The following table holds calculated minimum optical phonon frequency, linear thermal expansion coefficient at 300 K and Fermi velocity for 10 crystals that contain silver. The calculations used PBEsol and were run in VASP 6.6.1.

```
crystal	structure	min. optical phonon at Γ (cm⁻¹)	linear thermal expansion at 300 K (×10⁻⁶/K)	mean Fermi velocity (×10⁵ m/s)
Al2CuAg	R3m	82.0	18.49	9.1
Al2CuAg	P2/m	103.7	18.15	8.8
Li2AlAg	F-43m	182.7	21.51	10.0
Al3Ag	P4/mmm	76.7	18.98	11.1
ZrCdAg2	Heusler	112.2	12.96	5.5
MgAlAg2	Heusler	93.6	19.63	13.0
Ag2O	CdI2 type	129.3	17.61	3.8
CdAgSb	half-Heusler	91.7	17.02	9.2
MgCdAg2	Heusler	93.7	20.82	13.8
Li2AgPb	F-43m	110.1	24.04	10.2
```

Crystals with a higher Fermi velocity tend to have a larger linear thermal expansion coefficient at 300 K as well, though not without exception. Compare Al3Ag and Li2AlAg: the first has the higher Fermi velocity, 11.1 ×10⁵ m/s against 10.0 ×10⁵ m/s, but its linear thermal expansion coefficient at 300 K is smaller, 18.98 ×10⁻⁶/K against 21.51 ×10⁻⁶/K.

The mean linear thermal expansion coefficient at 300 K is 16.93 ×10⁻⁶/K for the 3 crystals that contain cadmium and 19.77 ×10⁻⁶/K for the others. Of the crystals in the table, Li2AgPb has the largest linear thermal expansion coefficient at 300 K, 24.04 ×10⁻⁶/K, and ZrCdAg2 the smallest linear thermal expansion coefficient at 300 K, 12.96 ×10⁻⁶/K.